The table lists the substitution energy, change in volume per atom, gap between filled and empty levels and distance to the site's neighbours of 11 point defects in crystals that contain oxygen, calculated with SOGGA in VASP 6.6.1.

```
crystal    crystal structure                      defect  substitution energy (eV)  change in volume (%)  gap between filled and empty levels (eV)  mean distance to neighbours (Å)
Cu2GeO4             I4_1/amd  Si-doped, cell of 28 atoms                    -3.009                -0.975                                     0.000                            1.656
MgO2                    Pa-3  Se-doped, cell of 48 atoms                     3.150                 3.716                                     2.932                            1.823
MgMoO4                  P2/c  Ta-doped, cell of 24 atoms                    -0.590                 1.364                                     0.000                            1.922
Zn4GeSnO8              F-43m  Al-doped, cell of 28 atoms                    -3.006                -0.256                                     0.000                            1.944
Bi2SeO2               I4/mmm  Ta-doped, cell of 25 atoms                    -1.423                 2.939                                     0.765                            1.944
GeO2                P4_2/mnm  Pt-doped, cell of 24 atoms                     3.802                 2.008                                     1.320                            1.973
SrTiO3                I4/mcm   C-doped, cell of 40 atoms                     8.809                 1.472                                     0.660                            2.054
ZrO2                  P2_1/c  Pt-doped, cell of 24 atoms                     9.868                -0.016                                     2.160                            2.153
CaV2O6                  C2/m  Se-doped, cell of 54 atoms                     3.274                 3.227                                     1.685                            2.187
HfSiO4              I4_1/amd  Ru-doped, cell of 48 atoms                    11.279                -0.411                                     0.568                            2.202
CuScO2              P6_3/mmc   Y-doped, cell of 32 atoms                     0.268                 2.428                                     2.248                            2.218
```

In most cases the gap between filled and empty levels is larger where the change in volume per atom is larger. For Ta-doped Bi2SeO2 and Pt-doped ZrO2 the trend does not hold: Ta-doped Bi2SeO2 has the larger change in volume per atom (2.939 %, -0.016 % for Pt-doped ZrO2), and its gap between filled and empty levels of 0.765 eV is smaller than the 2.160 eV of Pt-doped ZrO2. Ta-doped MgMoO4 and Ru-doped HfSiO4 also depart from the trend. Ta-doped MgMoO4 has the larger change in volume per atom (1.364 % against -0.411 %), but its gap between filled and empty levels is smaller than that of Ru-doped HfSiO4 (0.000 eV against 0.568 eV). All defects are neutral, and their energies refer to exchange of atoms with the pure elements.